## Density of states near the Fermi level, mean nearest-neighbour distance and work function of films that contain germanium

This table covers 15 films that contain germanium. It shows the density of states near the Fermi level, mean nearest-neighbour distance and work function of each. The values were computed with PBEsol, using the unnamed code.

| crystal | crystal structure | film | DOS within 0.2 eV of the Fermi level (states/eV per atom) | mean nearest-neighbour distance (Å) | work function (eV) |
|---|---|---|---|---|---|
| NbCo6Ge6(10-11) | P6/mmm | 3.7 Å | 0.908 | 2.303 | 4.715 |
| Mn2CoIrGe2(11-20) | P-6m2 | 8.3 Å | 0.764 | 2.432 | 4.821 |
| TiNiGe2(100) | Pmn2_1 | 9.7 Å | 0.554 | 2.455 | 4.326 |
| PtGe(010) | Pnma | 9.2 Å | 0.452 | 2.464 | 4.932 |
| NbNiGe2(100) | P4/nmm | 11.0 Å | 0.849 | 2.474 | 4.556 |
| W3Si4Ge2(100) | C2/m | 17.9 Å | 0.277 | 2.536 | 4.739 |
| W2MoSi4Ge2(100) | Fmm2 | 6.9 Å | 0.662 | 2.548 | 4.392 |
| MoSiGe(110) | I4mm | 9.2 Å | 0.544 | 2.552 | 4.320 |
| TiSiGe(110) | Fdd2 | 8.5 Å | 0.513 | 2.552 | 4.272 |
| W3Si5Ge(010) | Fmm2 | 20.5 Å | 0.365 | 2.558 | 4.414 |
| LaPt2SiGe(010) | – | 11 Å, La at the surface | 0.454 | 2.572 | 4.082 |
| HfPtGe2(100) | Pmn2_1 | 7.6 Å | 0.558 | 2.595 | 4.426 |
| Zr3Ti3SiGe2(10-10) | P-62m | 6.1 Å | 1.334 | 2.619 | 3.671 |
| NbGe2(11-20) | P6_222 | 8.2 Å | 0.530 | 2.621 | 4.269 |
| BaAg2Ge2(100) | I4/mmm | 9.1 Å | 0.432 | 2.720 | 3.740 |

BaAg2Ge2(100) has the largest mean nearest-neighbour distance in the table, at 2.720 Å. NbCo6Ge6(10-11) has the smallest, at 2.303 Å. The work function mostly falls as the mean nearest-neighbour distance grows. A few crystals may break this pattern. HfPtGe2(100) and MoSiGe(110) go against this tendency. HfPtGe2(100) has the larger mean nearest-neighbour distance, 2.595 Å against 2.552 Å. Yet its work function is larger, 4.426 eV against 4.320 eV.